Here we look at 16 crystals of space group P-3m1 that contain ruthenium. Their lattice parameter a and density of states near the Fermi level were calculated with PBEsol, using GPAW, and are given in the table.

```
crystal    a (Å)  DOS within 0.2 eV of the Fermi level (states/eV per atom)
PtRu2     2.7094                                                      1.099
CoIr2Ru3  2.6605                                                      1.057
CoRu      2.6227                                                      1.044
RhRu2     2.6927                                                      0.988
Ru3Mo2    2.7142                                                      0.987
CoRu2     2.6500                                                      0.971
IrRu      2.7083                                                      0.863
RuMoN2    2.8553                                                      0.821
AlCu2Ru   2.6556                                                      0.813
ZrRu2N3   3.2386                                                      0.609
HfRu2N3   3.2366                                                      0.608
Al2Ru     2.8594                                                      0.600
Al6Ni2Ru  4.0353                                                      0.496
Al6Cu2Ru  4.0388                                                      0.384
Co2RuSi6  3.7817                                                      0.356
Ni2RuSi6  3.8574                                                      0.256
```

When we compare the lattice parameter a with the density of states near the Fermi level, we see that a larger lattice parameter a usually comes with a lower density of states near the Fermi level. This does not hold for PtRu2 and CoRu2, though: the lattice parameter a of PtRu2 is larger (2.7094 Å compared with 2.6500 Å), yet its density of states near the Fermi level is higher than that of CoRu2 (1.099 states/eV per atom compared with 0.971 states/eV per atom).